# Comparing minimum direct gaps in crystals that contain platinum

The table below collects the minimum direct gaps for 7 crystals that contain platinum, computed with PBE in Quantum ESPRESSO 7.5. The mean atomic mass column isn't a calculated result, since it simply follows from the formula.

| crystal | structure | minimum direct gap (eV) | mean atomic mass (u) |
|---|---|---|---|
| TlPt2S3 | P-3m1 | 1.022 | 115.1 |
| PtPbBr6 | R-3m | 1.182 | 110.2 |
| TiPtSi | half-Heusler | 1.743 | 90.3 |
| PtPbCl6 | R-3m | 1.560 | 76.9 |
| PtPbF6 | R-3m | 2.009 | 64.5 |
| Na2PtO6 | R-3 | 1.296 | 37.5 |
| K2PtH6 | Fm-3m | 4.131 | 31.0 |

Of all the crystals here, K2PtH6 gives the largest minimum direct gap, 4.131 eV, and TlPt2S3 the smallest minimum direct gap, 1.022 eV. Broadly, crystals with a higher mean atomic mass have a smaller minimum direct gap, though not every pair follows this. One exception is TiPtSi against Na2PtO6: TiPtSi has the higher mean atomic mass (90.3 u against 37.5 u), yet its minimum direct gap is larger, 1.743 eV against 1.296 eV. For PtPbF6 2.009 eV, PtPbCl6 1.560 eV, PtPbBr6 1.182 eV, where one element steps down a group, the minimum direct gap decreases from each crystal to the next.